### Volume per atom, density and band gap of crystals that contain titanium

For 18 crystals that contain titanium I have put together the volume per atom, density and band gap below. None of these numbers are measured. They come from PBE calculations run in ABINIT 10.8.3. Only the mean atomic mass is not a calculated value here. It is taken from the formula of each crystal.

```
crystal       structure  volume per atom (Å³)  mean atomic mass (u)  density (g/cm³)  band gap (eV)
Ti2GeO6              C2                 18.20                 29.37            2.680           3.76
Ti2SnO6            C222                 21.32                 34.49            2.687           3.45
TiAl2              Fddd                 16.65                 33.94            3.386           0.00
TiH2           fluorite                  7.21                 16.63            3.831           0.00
TiGe        zinc blende                 25.03                 60.25            3.998           0.24
ZrTiO4            I-4m2                 13.11                 33.85            4.287           2.22
NaLiTi4O6         P-3m1                  9.98                 26.45            4.399           0.00
ZrTiO4         I4_1/amd                 12.51                 33.85            4.491           3.41
TiAl2Ag         Heusler                 16.48                 52.43            5.281           0.00
BaSrZrTiO6         Pmm2                 13.93                 46.00            5.485           2.44
ZrHfTi2O8          Imm2                 11.76                 41.12            5.808           2.37
BaTi2PbO6          Pmm2                 13.98                 53.63            6.370           2.15
Zr2HfTiO8         I-42m                 11.25                 44.73            6.604           3.45
BaSrHfTiO6        F-43m                 13.49                 54.73            6.736           2.51
BaTi2PbO6        P4/mmm                 12.74                 53.63            6.992           1.83
TiSnPb2O6          Pmm2                 14.88                 67.70            7.556           1.92
Ti3Pt             Pm-3n                 16.07                 84.67            8.748           0.00
TiZnIr2         Heusler                 14.37                124.42           14.376           0.00
```

If you sort the crystals by band gap, the mean atomic mass jumps around without any clear trend. The 12 crystals that contain oxygen have a mean band gap of 2.46 eV, the others one of 0.04 eV.